# Surface energy and density of states near the Fermi level in a set of films that contain titanium

This section reports calculated values of the surface energy and density of states near the Fermi level for 7 films that contain titanium. All calculations were carried out in the unnamed code at the r2SCAN level.

| crystal | crystal structure | film | surface energy (J/m²) | DOS within 0.2 eV of the Fermi level (states/eV per atom) |
|---|---|---|---|---|
| Hf2Ti2C3N(11-20) | R-3m | 4.7 Å | 3.7 | 0.352 |
| ZrTiC2(11-20) | R-3m | 8.0 Å | 3.5 | 0.372 |
| TiAlCoRu(110) | F-43m | 10.4 Å | 2.8 | 0.510 |
| Hf2TiN3(100) | P2_1/m | 5.4 Å | 2.7 | 0.334 |
| HfTiNbN3(11-20) | P3m1 | 9.3 Å | 2.5 | 0.446 |
| TiSi(110) | Pnma | 7.9 Å | 1.9 | 0.592 |
| TiAl4Co(010) | Amm2 | 5.9 Å | 1.8 | 0.754 |

The density of states near the Fermi level ranges from 0.334 states/eV per atom for Hf2TiN3(100) to 0.754 states/eV per atom for TiAl4Co(010). The surface energy and the density of states near the Fermi level show a broad tendency to run in opposite directions. Crystals with a higher surface energy mostly have a lower density of states near the Fermi level. The trend does not hold for all pairs. The surface energy of ZrTiC2(11-20) is higher than that of Hf2TiN3(100) (3.5 J/m² against 2.7 J/m²), but its density of states near the Fermi level is higher (0.372 states/eV per atom against 0.334 states/eV per atom). Separating out the 3 crystals that contain hafnium gives a mean density of states near the Fermi level of 0.377 states/eV per atom for this subset and 0.557 states/eV per atom for the others.